### Summary of mean nearest-neighbour distance and surface energy across films with (100) faces

I've put the mean nearest-neighbour distance and surface energy of 9 films with (100) faces into the table below. The figures come from SevenNet-l3i5 calculations run in SevenNet.

```
crystal,crystal structure,film,mean nearest-neighbour distance (Å),surface energy (J/m²)
Sr2ScVO6(100),I4/m,8.3 Å,2.00,0.84
TiO2(100),rutile,13.9 Å,1.88,0.63
GdAl3Cu(100),I4mm,8.3 Å,2.56,1.15
HfO2(100),Pca2_1,10.5 Å,2.01,1.09
NiPdSi2(100),Pmn2_1,10.2 Å,2.32,1.43
FeNi3(100),Pmmn,6.0 Å,2.45,2.16
AlGaAg2As2I2(100),C2,6.1 Å,2.58,0.20
CuSe2(100),Pnnm,7.5 Å,2.39,0.22
NaFeAs(100),P4/nmm,5.9 Å,2.54,0.62
```

The mean nearest-neighbour distance does not follow the surface energy in any clear way in this set. Of all the crystals here, FeNi3(100) has the highest surface energy (2.16 J/m²) and AlGaAg2As2I2(100) the lowest (0.20 J/m²).